The table below lists the work function and density of states near the Fermi level of 12 sheets that contain sulfur, calculated with PBE in CP2K. Before these calculations, the structures were relaxed with PBE+D3(BJ).

```
crystal,form,work function (eV),DOS within 0.2 eV of the Fermi level (states/eV per atom)
Hf3TaSe7S,2 layers,5.037,0.31
TiTaSe2S2,2 layers,5.198,0.44
HfNbS4,2 layers,5.447,0.41
Ta2CS2,2 layers,5.468,0.26
Nb2NiS5,single layer,5.535,0.22
TaNbPdS6,2 layers,5.676,0.15
LuTaSe2S2,2 layers,5.705,0.12
NbVSnS6,single layer,5.942,0.38
NbMoS4,single layer,6.018,0.49
NbCrS4,2 layers,6.029,0.37
TaNbS2O2,2 layers,6.104,0.41
ScNbS4,single layer,6.238,0.10
```

The density of states near the Fermi level is highest for NbMoS4 and lowest for ScNbS4, with values of 0.49 states/eV per atom and 0.10 states/eV per atom. In this table, the work function and the density of states near the Fermi level show no clear relation to each other.